Results for crystals of space group R3m: band gap, formation energy, maximum zone-centre phonon frequency without LO shift and minimum optical phonon frequency

The table lists 6 crystals of space group R3m with their band gap, formation energy, maximum zone-centre phonon frequency without LO shift and minimum optical phonon frequency. All values were calculated with PBEsol in Quantum ESPRESSO 7.5.

```
crystal    band gap (eV)  formation energy (eV/atom)  max. phonon at Γ, no LO shift (cm⁻¹)  min. optical phonon at Γ (cm⁻¹)
KNbO3                2.1                     -2.6083                                   567                              178
KNO3                 3.0                     -1.1240                                  1365                               96
Zn3BeSeS3            1.8                     -0.8008                                   591                               50
AlCdAsSe             1.0                     -0.4896                                   339                               48
ZnGeN2               0.0                     -0.1434                                   770                              119
SiGeSn2              0.0                      0.0888                                   331                               45
```

The formation energy and the band gap tend to move in opposite directions. A higher formation energy usually comes with a smaller band gap. KNO3 and KNbO3 go against this. KNO3 has a higher formation energy (-1.1240 eV/atom against -2.6083 eV/atom), yet its band gap is larger (3.0 eV against 2.1 eV).